**Band gaps of crystals of two elements**

Using VASP at the MGGAC level, the band gaps were computed for 16 crystals of two elements, and the table below reports them. Before these calculations, the crystal structures had been relaxed with a different method, HSE06+D3. Unlike the other columns, the mean atomic mass comes from the formula of each crystal rather than from the calculations.

```
crystal  structure  mean atomic mass (u)  band gap (eV)
TiS3        P2_1/m                 36.01            0.7
Te2C          Pbcn                 89.07            1.4
Te2C          Pnma                 89.07            1.4
NiO2     CdI2 type                 30.23            1.7
Ga2Se5        C2/m                 76.33            2.0
InS       P6_3/mmc                 73.44            2.0
AlS       P6_3/mmc                 29.52            2.4
GaS       P6_3/mmc                 50.89            2.4
HgI         I4/mmm                163.75            2.5
Se2C          Pbcn                 56.65            2.9
Se2C          Pnma                 56.65            3.0
CS2           Pbcn                 25.38            3.8
CS2           Pnma                 25.38            3.8
CO2           Pbcn                 14.67            7.9
CO2           Pnma                 14.67            7.9
SF6          Im-3m                 20.86            8.1
```

Of the crystals in the table, SF6 has the largest band gap, at 8.1 eV, and TiS3 the smallest band gap, at 0.7 eV. Across the table, crystals with a higher mean atomic mass mostly have a smaller band gap, although the link is not strict. One exception is HgI compared with TiS3. Although the mean atomic mass of HgI is higher, at 163.75 u against 36.01 u, its band gap of 2.5 eV is larger than the 0.7 eV of TiS3. If the crystals that contain oxygen are taken separately, their 3 values of band gap average 5.8 eV, whereas the others average 2.8 eV.